# Crystals of four elements compared by density, elastic constant C11 and longitudinal speed of sound

The table below lists the density, elastic constant C11 and longitudinal speed of sound of 12 crystals of four elements. All values were calculated with PET-OMat-S in UPET 0.3.1. A word of caution: whether all of these crystals can be made is not something these calculations can show. Some of them are only on paper.

\begin{tabular}{lrrrr}
\hline
crystal & structure & density (g/cm³) & C11 (GPa) & longitudinal speed of sound (km/s) \\
\hline
AlGa4Sb3P2 & R3m & 4.6 & 98 & 4.5 \\
AlSbAsN & P3m1 & 4.7 & 105 & 4.2 \\
Ga3In2As4P & I-4m2 & 5.0 & 105 & 4.4 \\
KBaV2O6 & Fm-3m & 5.1 & 285 & 7.7 \\
ZnCd3Te3Se & R3m & 5.4 & 61 & 3.3 \\
Sc2V2CuPt & P4/mmm & 7.4 & 116 & 4.3 \\
CoPd3Si2Ge2 & P4mm & 8.3 & 256 & 5.1 \\
InNiAgPd & P3m1 & 9.6 & 112 & 3.8 \\
CuAu2Pt3Sn6 & P-3m1 & 11.3 & 107 & 3.3 \\
Hf4NbCrN6 & P-3m1 & 11.8 & 428 & 6.0 \\
CrFeNiPt & P4mm & 11.9 & 364 & 5.2 \\
Fe2Ni2Pt5Si & P4/mmm & 14.9 & 308 & 4.3 \\
\hline
\end{tabular}

- Crystals with a higher density mostly have a higher elastic constant C11 as well.
- CuAu2Pt3Sn6 and KBaV2O6 go against this. With 11.3 g/cm³, CuAu2Pt3Sn6 has the higher density (for KBaV2O6 it is 5.1 g/cm³), but the elastic constant C11 of CuAu2Pt3Sn6, 107 GPa, is lower than that of KBaV2O6, 285 GPa.
- Here is one more case that breaks the pattern. The density is higher for ZnCd3Te3Se (5.4 g/cm³) than for AlSbAsN (4.7 g/cm³), yet the elastic constant C11 of ZnCd3Te3Se, 61 GPa, is lower than the 105 GPa found for AlSbAsN.
- The elastic constant C11 runs from 61 GPa for ZnCd3Te3Se up to 428 GPa for Hf4NbCrN6.
- Ga3In2As4P and KBaV2O6 have nearly the same density (5.0 g/cm³ and 5.1 g/cm³), but clearly different values of the elastic constant C11: 105 GPa and 285 GPa.